**Data set of crystals that contain phosphorus with transverse speed of sound and basal-plane lattice thermal conductivity at 300 K**

With PBEsol in VASP 6.6.1, the transverse speed of sound and basal-plane lattice thermal conductivity at 300 K were calculated for 10 crystals that contain phosphorus. The table collects the results. No calculation is needed for the mean atomic mass, which follows from the formula alone.

<table>
<tr><th>crystal</th><th>structure</th><th>mean atomic mass (u)</th><th>transverse speed of sound (km/s)</th><th>basal-plane lattice thermal conductivity at 300 K (W/(m K))</th></tr>
<tr><td>NaPN2</td><td>I-42d</td><td>20.49</td><td>5.2</td><td>17</td></tr>
<tr><td>Al4AsP3</td><td>P3m1</td><td>34.47</td><td>4.0</td><td>50</td></tr>
<tr><td>Al3InP4</td><td>I-42m</td><td>39.96</td><td>3.7</td><td>26</td></tr>
<tr><td>Ga3InP4</td><td>I-42m</td><td>55.99</td><td>3.3</td><td>50</td></tr>
<tr><td>Ga3As2P</td><td>I-4m2</td><td>65.00</td><td>3.1</td><td>35</td></tr>
<tr><td>AlGa2Sb2P</td><td>P3m1</td><td>73.49</td><td>2.7</td><td>20</td></tr>
<tr><td>In3P2N</td><td>I-4m2</td><td>70.07</td><td>2.5</td><td>26</td></tr>
<tr><td>In3SbP2</td><td>I-4m2</td><td>88.03</td><td>2.2</td><td>14</td></tr>
<tr><td>In2SbP</td><td>P-4m2</td><td>95.59</td><td>2.1</td><td>12</td></tr>
<tr><td>K4ZnP2</td><td>R-3m</td><td>40.53</td><td>2.1</td><td>1</td></tr>
</table>

Sorting by transverse speed of sound brings out a trend: the mean atomic mass is mostly lower where the transverse speed of sound is higher, even if not in every case. For AlGa2Sb2P and K4ZnP2 the tendency is reversed: transverse speed of sound 2.7 km/s against 2.1 km/s, mean atomic mass 73.49 u against 40.53 u, so AlGa2Sb2P has the higher transverse speed of sound but the higher mean atomic mass.